## Calculated shear modulus, bulk modulus, elastic constant C13 and elastic constant C11 for crystals that contain magnesium

Table lists 12 crystals that contain magnesium with shear modulus, bulk modulus, elastic constant C13 and elastic constant C11, calculated with r2SCAN in the unnamed plane-wave code.

\begin{tabular}{lrrrrr}
\hline
crystal & structure & shear modulus (GPa) & bulk modulus (GPa) & C13 (GPa) & C11 (GPa) \\
\hline
MgTiN2 & P3m1 & 42 & 192.1 & 76 & 298.99 \\
MgSc2HfO6 & R3 & 85 & 175.3 & 104 & 315.24 \\
Mg2ZnCdO4 & P4/mmm & 86 & 165.0 & 116 & 260.01 \\
Mg2ZnCdO4 & P3m1 & 37 & 122.7 & 94 & 171.10 \\
CaMgTi2P4 & P4/mmm & 57 & 95.2 & 40 & 201.59 \\
MgCu2 & P6/mmm & 41 & 92.7 & 52 & 181.41 \\
MgBe3 & P-6m2 & 74 & 81.2 & 25 & 154.92 \\
MgSn3C4N8 & R-3m & 24 & 71.3 & 59 & 90.22 \\
MgS & wurtzite & 21 & 60.0 & 43 & 90.55 \\
MgCd3Se2S2 & P3m1 & 17 & 55.0 & 39 & 77.85 \\
MgInAsSe & R3m & 22 & 52.8 & 31 & 93.19 \\
RbMgBi & P4/nmm & 13 & 20.1 & 11 & 48.54 \\
\hline
\end{tabular}

The highest elastic constant C13 belongs to Mg2ZnCdO4 (P4/mmm) (116 GPa) and the lowest to RbMgBi (11 GPa). In most rows a higher bulk modulus goes with a higher elastic constant C13. CaMgTi2P4 and MgSn3C4N8 go against the trend. Bulk modulus: 95.2 GPa and 71.3 GPa. Elastic constant C13: 40 GPa and 59 GPa, so the elastic constant C13 of CaMgTi2P4 is lower. 3 crystals contain oxygen. Their mean elastic constant C13 is 105 GPa, against 42 GPa for the rest.